**Calculated mean nearest-neighbour distance, band gap and density of crystals that contain selenium**

This table contains the mean nearest-neighbour distance, band gap and density of 13 crystals that contain selenium. All values were obtained from calculations with mBEEF in VASP 6.6.1.

\begin{tabular}{lrrrr}
\hline
crystal & structure & mean nearest-neighbour distance (Å) & band gap (eV) & density (g/cm³) \\
\hline
LiGaSeS & I2\_12\_12\_1 & 2.36 & 3.304 & 3.61 \\
Mg2Cd3Se5 & I-4m2 & 2.61 & 2.016 & 4.63 \\
MgSe & zinc blende & 2.57 & 3.795 & 3.28 \\
LaLuSe3 & Pnma & 2.80 & 2.267 & 6.63 \\
InAuSe2 & R-3m & 2.78 & 0.000 & 8.90 \\
Al4SeCN2 & I-42m & 1.99 & 0.979 & 3.62 \\
SnSe2 & Fd-3m & 2.72 & 0.942 & 5.54 \\
Cs8TeSeS2 & C2/m & 3.61 & 2.320 & 3.59 \\
ZnCdSe2 & R3m & 2.51 & 1.391 & 5.31 \\
Sn2SeS3 & R-3m & 2.60 & 1.344 & 4.58 \\
Li2Al2SeS3 & C2 & 2.31 & 4.279 & 2.47 \\
Rb2Se & antifluorite & 3.51 & 2.441 & 3.13 \\
HgSe & rock salt & 2.87 & 0.000 & 9.83 \\
\hline
\end{tabular}

Although the density of LiGaSeS (3.61 g/cm³) is close to that of Al4SeCN2 (3.62 g/cm³), the two differ markedly in band gap, with 3.304 eV and 0.979 eV. A tendency can be observed for the band gap to be smaller in crystals whose density is higher, though not without exceptions. Compared with Al4SeCN2, LaLuSe3 has the higher density (6.63 g/cm³ against 3.62 g/cm³) and nevertheless the larger band gap (2.267 eV against 0.979 eV), contrary to the tendency. The 4 crystals that contain sulfur have a mean band gap of 2.812 eV, against 1.537 eV for the remaining crystals.